**Crystals with the Heusler structure: computed density of states near the Fermi level and Fermi velocity**

The following density of states near the Fermi level and Fermi velocity of 8 crystals with the Heusler structure were calculated with GPAW 26.7.0 at the PBEsol level. All crystal structures are those relaxed with r2SCAN before the present runs. The formula alone fixes the mean atomic mass, so this column is not a computed result.

```
crystal,DOS within 0.2 eV of the Fermi level (states/eV per atom),mean Fermi velocity (×10⁵ m/s),mean atomic mass (u)
CuAu2Sn,0.256,9.4,144.0
CuPd2Sn,0.385,9.2,98.8
CuRh2Sn,0.398,5.1,97.0
CuRu2Sn,1.590,2.9,96.1
Co2ReGe,1.762,1.5,94.2
LiPd2Sn,0.398,8.7,84.6
CoCu2Sn,0.824,3.6,76.2
MnCo2Ge,0.333,4.9,61.4
```

As a rule, though not strictly, the density of states near the Fermi level falls as the Fermi velocity rises in this table. LiPd2Sn and MnCo2Ge go against this tendency: LiPd2Sn has the higher Fermi velocity (8.7 ×10⁵ m/s against 4.9 ×10⁵ m/s), yet its density of states near the Fermi level is higher (0.398 states/eV per atom against 0.333 states/eV per atom).

The mean Fermi velocity is 3.3 ×10⁵ m/s for the 3 crystals that contain cobalt and 7.1 ×10⁵ m/s for all others. Among these crystals, the highest Fermi velocity belongs to CuAu2Sn and the lowest Fermi velocity to Co2ReGe.